Crystals that contain boron, mean nearest-neighbour distance and minimum optical phonon frequency

Below are mean nearest-neighbour distance and minimum optical phonon frequency for 10 crystals that contain boron. The values were computed with r2SCAN+D4, using the unnamed plane-wave code.

```
crystal,mean nearest-neighbour distance (Å),min. optical phonon at Γ (cm⁻¹)
BN (wurtzite),1.56,488
CuBC4N4 (P-43m),1.27,78
Al3BP4 (P-43m),2.17,167
Al3BN4 (P-43m),1.74,352
Al3BAs4 (P-43m),2.26,113
B2Te5 (I4/m),2.39,83
InB3As4 (P-43m),2.20,81
B2PN (P-6m2),1.68,-203
Ga2BP3 (Imm2),2.11,112
SiBPN4 (R3),1.49,194
```

The largest mean nearest-neighbour distance belongs to B2Te5, at 2.39 Å. The smallest belongs to CuBC4N4, at 1.27 Å. No clear connection between minimum optical phonon frequency and mean nearest-neighbour distance is apparent here.

Imaginary phonon frequencies appear in the table with a minus sign. A structure with such a frequency is not stable in the form computed.